## Calculated change in volume per atom and maximum gap near the Fermi level of arsenic-doped crystals

The table below collects the change in volume per atom and maximum gap near the Fermi level for 10 arsenic-doped crystals. Every value comes from an r2SCAN+rVV10 calculation carried out in VASP 6.6.1.

| crystal | crystal structure | defect | change in volume (%) | max. gap near the Fermi level (eV) |
|---|---|---|---|---|
| SnSb2Te2Se2 | R3m | As-doped, cell of 28 atoms | -2.7 | 0.44 |
| Ge2Bi2Te5 | P-3m1 | As-doped, cell of 36 atoms | -2.1 | 0.73 |
| Sc4GeTe7 | P-3m1 | As-doped, cell of 36 atoms | -2.1 | 0.59 |
| WTe2 | P6_3/mmc | As-doped, cell of 24 atoms | -2.0 | 0.61 |
| Sc2Ge2Te5 | P-3m1 | As-doped, cell of 36 atoms | -1.9 | 0.63 |
| SnBiSbSe4 | R3m | As-doped, cell of 28 atoms | -1.6 | 0.30 |
| SnS2 | CdI2 type | As-doped, cell of 27 atoms | -1.3 | 0.95 |
| PbSe | rock salt | As-doped, cell of 32 atoms | -1.2 | 0.32 |
| ZrHfS4 | P-3m1 | As-doped, cell of 24 atoms | -0.5 | 0.54 |
| Al4C3 | R-3m | As-doped, +1.5% biaxial strain in the (0001) plane, cell of 28 atoms | 2.6 | 1.07 |

In this table, the change in volume per atom and the maximum gap near the Fermi level show no clear relation to each other. Among the crystals listed, the largest change in volume per atom belongs to As-doped Al4C3 (2.6 %) and the smallest change in volume per atom to As-doped SnSb2Te2Se2 (-2.7 %). The 5 crystals that contain tellurium have a mean change in volume per atom of -2.2 %, compared with -0.4 % for the rest.